### Computed band gaps of selected crystals of space group P31m that contain nitrogen

The table lists the band gaps of 7 crystals of space group P31m that contain nitrogen, as calculated at the SCAN level with VASP. All structures had been relaxed previously, using PBEsol. The mean atomic mass was determined from the formula of each crystal, not from the calculations.

| crystal | band gap (eV) | mean atomic mass (u) |
|---|---|---|
| Al3Ga2BN6 | 3.829 | 26 |
| ScAl2Ga3N6 | 3.170 | 33 |
| YSc3Al3In2N9 | 2.023 | 37 |
| AlGa5N6 | 2.641 | 38 |
| AlGa9In2N12 | 1.806 | 44 |
| Ga5InN6 | 1.700 | 46 |
| Zr2Hf3TiC3N3 | 0.000 | 70 |

The largest band gap in the table is found for Al3Ga2BN6 (3.829 eV), and the smallest for Zr2Hf3TiC3N3 (0.000 eV). Where the mean atomic mass is higher, the band gap is mostly smaller. Not every pair fits. For AlGa5N6 the mean atomic mass is 38 u and the band gap is 2.641 eV. For YSc3Al3In2N9 they are 37 u and 2.023 eV. The band gap of AlGa5N6 is larger, although its mean atomic mass is higher.